For 14 crystals that contain oxygen, we compute the longitudinal speed of sound, Debye temperature and volume per atom with MACE-MPA-0+D3(BJ), using MACE, and collect the results in the table below. The column for mean atomic mass needs no calculation, since the formula alone determines it.

| crystal | longitudinal speed of sound (km/s) | mean atomic mass (u) | elastic Debye temperature (K) | volume per atom (Å³) |
|---|---|---|---|---|
| TaNbB2O8 (I-4m2) | 8.2 | 35.3 | 741 | 8.991 |
| TiSiO4 (Cmmm) | 10.5 | 23.3 | 965 | 9.097 |
| ScAl2GaO6 (R3) | 8.7 | 26.5 | 743 | 9.610 |
| Mg3SeO6 (R-3) | 7.8 | 24.8 | 669 | 10.363 |
| Hf2GeSnO8 (Pm) | 4.9 | 56.4 | 347 | 11.221 |
| LuYAl2O6 (P-3m1) | 7.0 | 41.4 | 558 | 11.510 |
| Ba2TiSiO6 (Fm-3m) | 7.6 | 44.7 | 643 | 11.834 |
| YNbO4 (P2/c) | 6.6 | 41.0 | 488 | 12.468 |
| Ba4Hf2TiSnO12 (I4/mmm) | 6.2 | 63.2 | 498 | 14.102 |
| Ba2SrSn3O9 (Cmmm) | 6.2 | 57.5 | 489 | 14.114 |
| Cd3Te3O10 (P2_1) | 3.8 | 55.0 | 260 | 14.804 |
| MgHfIn6O12 (C2) | 4.5 | 54.2 | 229 | 15.102 |
| Ba2Ta2O7 (Fd-3m) | 5.8 | 68.1 | 430 | 15.153 |
| ZnWO4 (F-43m) | 4.7 | 52.2 | 174 | 26.982 |

At 965 K, the Debye temperature of TiSiO4 is the highest Debye temperature in the table. The lowest Debye temperature belongs to ZnWO4, with 174 K. Most crystals follow one pattern here: the higher the Debye temperature, the higher the longitudinal speed of sound. Cd3Te3O10 does not follow this trend. Its Debye temperature is higher than that of ZnWO4 (260 K against 174 K), but its longitudinal speed of sound is lower (3.8 km/s against 4.7 km/s). If we split the table, the 3 crystals that contain titanium reach a mean Debye temperature of 702 K, and the rest reach 466 K.